The following table gives the defect formation energy and density of states near the Fermi level for 8 point defects in crystals that contain tungsten. Every entry is the result of a PBE+D3(BJ) calculation performed with GPAW.

\begin{tabular}{lrrrr}
\hline
crystal & crystal structure & defect & defect formation energy (eV) & DOS within 0.4 eV of the Fermi level (states/eV per atom) \\
\hline
TaW2MoS8 & P3m1 & Ta interstitial, cell of 37 atoms & 2.25 & 0.3 \\
NbW3SeS7 & P3m1 & Se-on-S antisite (site 2 of 7), cell of 36 atoms & 0.53 & 0.2 \\
NbWTe2Se2 & P3m1 & Nb-on-Te antisite (next to 3 Nb), cell of 24 atoms & 2.36 & 0.3 \\
NbW3Se8 & Pmm2 & Se-on-W antisite (site 1 of 3), cell of 24 atoms & 4.44 & 0.4 \\
TaWMo2Se8 & P-6m2 & Mo vacancy, cell of 35 atoms & 5.50 & 0.5 \\
NbWSe2S2 & P3m1 & S vacancy (next to 3 Nb), cell of 23 atoms & 3.12 & 0.3 \\
TaW3Se8 & Pmm2 & W interstitial, cell of 25 atoms & 2.76 & 0.2 \\
NbW2MoSe8 & Pmm2 & W vacancy (site 1 of 2), cell of 23 atoms & 4.90 & 0.6 \\
\hline
\end{tabular}

The defect formation energy ranges from 0.53 eV for the Se-on-S antisite in NbW3SeS7 to 5.50 eV for the Mo vacancy in TaWMo2Se8. I find that density of states near the Fermi level and defect formation energy tend to rise together: where the density of states near the Fermi level is higher, the defect formation energy is usually higher as well. Consider the Ta interstitial in TaW2MoS8 and the W interstitial in TaW3Se8. The density of states near the Fermi level is 0.3 states/eV per atom for the Ta interstitial in TaW2MoS8 and 0.2 states/eV per atom for the W interstitial in TaW3Se8, so the Ta interstitial in TaW2MoS8 has the higher density of states near the Fermi level. Its defect formation energy, however, is lower: 2.25 eV, as against 2.76 eV. Averaged over the 3 crystals that contain sulfur, the defect formation energy is 1.97 eV. For the remaining crystals the mean is 3.99 eV.